Crystals that contain silver: density and mean nearest-neighbour distance

For this table we took 7 crystals that contain silver and ran PET-OMAD-S calculations in UPET to get their density and mean nearest-neighbour distance.

| crystal | structure | density (g/cm³) | mean nearest-neighbour distance (Å) |
|---|---|---|---|
| RbAg3Br4 | Pm-3m | 5.7 | 2.99 |
| InAg2Sb | Pmm2 | 8.9 | 2.89 |
| AgBr | rock salt | 6.8 | 2.84 |
| MgAg2 | C2/m | 7.6 | 2.83 |
| MgSc2AlAg4 | P4/nmm | 6.7 | 2.83 |
| Mg4AgAu3Sb4 | P-43m | 7.9 | 2.78 |
| Ga2CuAgSe4 | I-4 | 5.7 | 2.43 |

Put side by side, mean nearest-neighbour distance and density showed no clear relation for these crystals.